Here are 8 crystals of space group I4/mmm with their volume per atom, Fermi velocity and formation energy. Every value comes from a PBEsol calculation in VASP.

```
crystal  volume per atom (Å³)  mean Fermi velocity (×10⁵ m/s)  formation energy (eV/atom)
TiPd3                  14.529                            3.44                       -0.63
TiMo2                  15.322                            5.05                       -0.17
HfCu2                  14.570                            2.67                       -0.13
NbAu2                  17.023                            3.44                       -0.08
TiW2                   15.612                            4.46                       -0.06
TaAu2                  16.957                            3.85                       -0.02
CdPb2                  27.295                           10.49                        0.03
TaGe3                  16.793                            5.54                        0.18
```

- On the whole, the crystals with a higher formation energy are also the ones with a larger volume per atom.
- TaGe3 breaks this: its formation energy is higher than that of NbAu2, 0.18 eV/atom against -0.08 eV/atom, yet its volume per atom is smaller, 16.793 Å³ against 17.023 Å³.
- CdPb2 has the largest volume per atom in the table, 27.295 Å³, while TiPd3 has the smallest, 14.529 Å³.